# Table of Young's modulus and formation energy: crystals that contain tungsten

The Young's modulus and formation energy below were calculated for 6 crystals that contain tungsten with PBE, using CP2K 2026.2.

| crystal | Young's modulus (GPa) | formation energy (eV/atom) |
|---|---|---|
| VWC2 (P-6m2) | 278 | -0.22 |
| WSnO4 (P4/mmm) | 261 | -1.42 |
| WSe3 (ReO3 type) | 83 | 0.22 |
| AlNi2W (Heusler) | 136 | -0.16 |
| TaAl6W (P4/mmm) | 112 | -0.04 |
| TiWSeS (P3m1) | 221 | -0.50 |

Formation energy ranges from -1.42 eV/atom for WSnO4 to 0.22 eV/atom for WSe3. A higher formation energy tends to go with a lower Young's modulus. VWC2 and WSnO4 break the pattern. The formation energy of VWC2 is higher (-0.22 eV/atom against -1.42 eV/atom), but its Young's modulus is higher (278 GPa against 261 GPa).